Table of maximum atomic spin moment and gap between filled and empty levels for point defects in crystals that contain boron

The table lists the maximum atomic spin moment and gap between filled and empty levels of 13 point defects in crystals that contain boron, all calculated with HSE06@PBE in GPAW. Geometries were taken from a prior relaxation with PBE.

\begin{tabular}{lrrrr}
\hline
crystal & crystal structure & defect & max. spin moment of an atom (μB) & gap between filled and empty levels (eV) \\
\hline
B3SbP2 & P3m1 & P vacancy (site 1 of 2), cell of 23 atoms & 0.13 & 0.93 \\
Al3GaB2N6 & Cm & Al interstitial, cell of 37 atoms & 0.08 & 0.94 \\
AlBN2 & Cm & B interstitial, cell of 33 atoms & 0.09 & 0.94 \\
AlGaB4N6 & P3m1 & Pb-doped, cell of 48 atoms & 0.17 & 1.35 \\
Sr2MgB2O6 & C2/m & 25\% Ge & 0.17 & 1.42 \\
BN & – & 25\% C, sheet & 0.18 & 1.53 \\
AlBO3 & R-3c & Ge-doped, cell of 40 atoms & 0.26 & 1.67 \\
TaNbB2O8 & I-4m2 & W-doped, cell of 48 atoms & 0.60 & 1.84 \\
CsBe2BO3F2 & R32 & Ge-doped, cell of 36 atoms & 0.19 & 2.24 \\
KBe2BO3F2 & R32 & Ge-doped, cell of 36 atoms & 0.20 & 2.27 \\
LiGeBO4 & I-4 & B vacancy, cell of 34 atoms & 0.39 & 2.37 \\
Al2GaBN4 & Aem2 & N interstitial, cell of 33 atoms & 0.25 & 2.58 \\
GaBO3 & R-3c & 4.17\% N & 0.29 & 3.51 \\
\hline
\end{tabular}

On the whole, the gap between filled and empty levels is larger where the maximum atomic spin moment is larger. The tendency fails for W-doped TaNbB2O8 relative to the N interstitial in Al2GaBN4: the maximum atomic spin moment is larger for W-doped TaNbB2O8 (0.60 μB, as against 0.25 μB), whereas the gap between filled and empty levels is smaller (1.84 eV, as against 2.58 eV). A mean gap between filled and empty levels of 2.19 eV is found for the 7 crystals that contain oxygen, and of 1.38 eV for the rest.